Table of band gap, volume per atom and lattice parameter b for crystals of space group Pmma

The table lists the band gap, volume per atom and lattice parameter b of 6 crystals of space group Pmma, calculated with r2SCAN+rVV10 in the unnamed code.

```
crystal  band gap (eV)  volume per atom (Å³)  b (Å)
ZrTiO4            2.44                  12.8  3.883
WMoSe4            1.00                  20.7  3.303
WMoS4             0.99                  18.1  3.172
VWB4              0.00                   8.2  3.123
VCrB4             0.00                   7.8  3.031
TaVB4             0.00                   8.5  3.170
```

Of all entries, WMoSe4 has the largest volume per atom, at 20.7 Å³, and VCrB4 the smallest, at 7.8 Å³. Volume per atom and lattice parameter b tend to rise together in this table. WMoSe4 and ZrTiO4 do not fit. The volume per atom is larger for WMoSe4 (20.7 Å³ against 12.8 Å³), while the lattice parameter b of WMoSe4 is smaller (3.303 Å against 3.883 Å). Averaged over the 3 crystals that contain vanadium, the volume per atom is 8.2 Å³. For the remaining crystals it is 17.2 Å³.